Calculations with LAK in VASP 6.6.1 provided the minimum direct gaps of 14 crystals of four elements, which are presented in the following table. All structures were first relaxed using PBE, and the present calculations were performed on these relaxed structures. The column for mean atomic mass is derived from the chemical formulae rather than from the calculations.

| crystal | mean atomic mass (u) | minimum direct gap (eV) |
|---|---|---|
| LiInTeSe (P3m1) | 82 | 1.37 |
| Rb2Ge2I3Cl3 (Pmmm) | 80 | 0.29 |
| Cs2Sr2Br3Cl3 (P-4m2) | 79 | 5.21 |
| ZrHfPb2O6 (Fm-3m) | 78 | 2.94 |
| Ga2In3AsP4 (R3m) | 68 | 1.13 |
| LaYTa2O8 (C2) | 60 | 4.91 |
| Li2TaNbS6 (R3) | 48 | 1.26 |
| BaHfAl2O6 (P4/mmm) | 47 | 3.01 |
| BiSbAs2O10 (P-1) | 46 | 1.48 |
| La2MgTiO6 (P2_1/c) | 45 | 3.82 |
| TiTaAlO6 (P4_2nm) | 39 | 2.59 |
| Sc2AlInN4 (C2/m) | 36 | 2.44 |
| Ca2TiSnO6 (P4/mmm) | 34 | 3.06 |
| Na2GaCoO4 (P-3m1) | 30 | 2.34 |

No clear relation between mean atomic mass and minimum direct gap is apparent in this table. Rb2Ge2I3Cl3 and Cs2Sr2Br3Cl3 have nearly the same mean atomic mass (80 u and 79 u), yet their minimum direct gap values differ clearly, at 0.29 eV against 5.21 eV. The minimum direct gap ranges from 0.29 eV for Rb2Ge2I3Cl3 to 5.21 eV for Cs2Sr2Br3Cl3.